What we had here were 20 phosphorus-doped crystals, and for each of them we calculated the substitution energy, distance to the site's neighbours and density of states near the Fermi level with PBEsol, using the unnamed code.

```
crystal     crystal structure                     defect  substitution energy (eV)  mean distance to neighbours (Å)  DOS within 0.4 eV of the Fermi level (states/eV per atom)
IrO2                 P4_2/mnm  P-doped, cell of 24 atoms                    −1.882                           1.7713                                                      0.384
Ge7SnC4                    Cm  P-doped, cell of 36 atoms                     0.828                           1.9453                                                      0.203
BaRuO3               P6_3/mmc  P-doped, cell of 30 atoms                     4.204                           2.0773                                                      0.621
Sr2RuO4                I4/mmm  P-doped, cell of 35 atoms                     5.224                           2.2384                                                      0.570
Ti2AlN               P6_3/mmc  P-doped, cell of 32 atoms                     3.541                           2.2393                                                      0.453
Ba2TiNbO6              P4/mmm  P-doped, cell of 30 atoms                     5.971                           2.2782                                                      0.178
CuAsS                    Pnma  P-doped, cell of 48 atoms                    −0.167                           2.2938                                                      0.107
Ni2SeS                  P-6m2  P-doped, cell of 36 atoms                    −0.114                           2.3128                                                      0.673
Zn2Ni2SbAs               P4mm  P-doped, cell of 24 atoms                    −0.074                           2.3290                                                      0.401
TaN                   WC type  P-doped, cell of 36 atoms                     3.075                           2.3346                                                      0.067
Ta2WMoC4                 Amm2  P-doped, cell of 24 atoms                    −0.091                           2.3557                                                      0.484
Mo6C5                    C2/m  P-doped, cell of 33 atoms                     0.898                           2.3671                                                      0.581
Hf4InN3              P6_3/mmc  P-doped, cell of 48 atoms                     2.724                           2.3955                                                      0.252
Ir3Te4Se4                 P-1  P-doped, cell of 33 atoms                     0.183                           2.4137                                                      0.359
BaZnPdSb2              P4/nmm  P-doped, cell of 30 atoms                     0.220                           2.4891                                                      0.295
Si2GeSn                  P3m1  P-doped, cell of 36 atoms                    −0.122                           2.4896                                                      0.177
Nb3S4                  P6_3/m  P-doped, cell of 28 atoms                     0.532                           2.5134                                                      0.409
SiGe3Sn2                 P3m1  P-doped, cell of 24 atoms                     0.087                           2.5296                                                      0.159
PaSO             half-Heusler  P-doped, cell of 24 atoms                     1.453                           2.6003                                                      1.484
Bi2Se                   P-3m1  P-doped, cell of 36 atoms                     1.339                           2.9362                                                      0.565
```

The largest distance to the site's neighbours in the table belonged to P-doped Bi2Se (2.9362 Å), and the smallest distance to the site's neighbours belonged to P-doped IrO2 (1.7713 Å). Put side by side, substitution energy and distance to the site's neighbours showed no clear relation for these crystals. We grouped together the 3 crystals that contain selenium. Their distance to the site's neighbours averaged 2.5542 Å, while the other crystals averaged 2.3087 Å.

We treated the defects as neutral. Their energies assumed that atoms were exchanged with the pure elements.